**Calculated birefringence, refractive index and density of crystals that contain oxygen**

This data set lists the birefringence, refractive index and density of 8 crystals that contain oxygen. All values were calculated with LDA in VASP.

| crystal | structure | birefringence, extraordinary less ordinary index | long-wavelength refractive index | density (g/cm³) |
|---|---|---|---|---|
| HfO2 | rutile | 0.13 | 2.18 | 9.6 |
| SiO2 | P4_2/mnm | 0.05 | 1.85 | 4.3 |
| BPO4 | P3_121 | 0.02 | 1.69 | 3.1 |
| Ba2CaTeO6 | I4/m | 0.01 | 2.00 | 6.3 |
| Ba4Zr3HfO12 | Im-3m | 0.00 | 2.21 | 6.9 |
| Ca2ZrPbO6 | P4/mmm | -0.02 | 2.19 | 5.7 |
| LaLuAl2O6 | R32 | -0.04 | 2.09 | 7.6 |
| LaTaO4 | P-4m2 | -0.18 | 2.50 | 8.8 |

HfO2 has the highest density of all entries, at 9.6 g/cm³. At the other end is BPO4, with 3.1 g/cm³. Crystals with a higher density generally also have a higher refractive index, although the pattern is not without exceptions. HfO2 and Ba4Zr3HfO12 go against this tendency. The density of HfO2 is higher (9.6 g/cm³ compared with 6.9 g/cm³), but its refractive index, at 2.18, is lower than the 2.21 of Ba4Zr3HfO12.

Please bear in mind that some of these crystals exist only on paper, and calculations like these do not show which can be made.